# Calculated minimum direct gaps, crystals that contain magnesium

This entry records the minimum direct gaps of 9 crystals that contain magnesium. The values came from PBE0 calculations run in the unnamed plane-wave code. The calculations started from structures already relaxed with PBE. Unlike the other columns, the mean atomic mass followed directly from the formula.

| crystal | structure | mean atomic mass (u) | minimum direct gap (eV) |
|---|---|---|---|
| MgZn4S5 | R3m | 44.6 | 4.0 |
| Mg2SeS | P-4m2 | 39.9 | 4.4 |
| Mg2SnO4 | spinel | 33.0 | 4.3 |
| MgAlInO4 | R3m | 32.9 | 5.0 |
| Mg2SiSnO6 | R3 | 29.1 | 5.9 |
| Mg2ZnO3 | P-3m1 | 27.0 | 5.5 |
| Mg3ZnO4 | Cmmm | 25.3 | 5.8 |
| Mg2TiSiO6 | R3 | 22.1 | 6.0 |
| MgO | rock salt | 20.2 | 7.0 |

A larger minimum direct gap tended to go with a lower mean atomic mass in this table. One case ran the other way: Mg2SeS, with the larger minimum direct gap (4.4 eV against 4.3 eV for Mg2SnO4), had a mean atomic mass of 39.9 u, higher than the 33.0 u of Mg2SnO4. At the top of the range for minimum direct gap stood MgO with 7.0 eV, and at the bottom stood MgZn4S5 with 4.0 eV.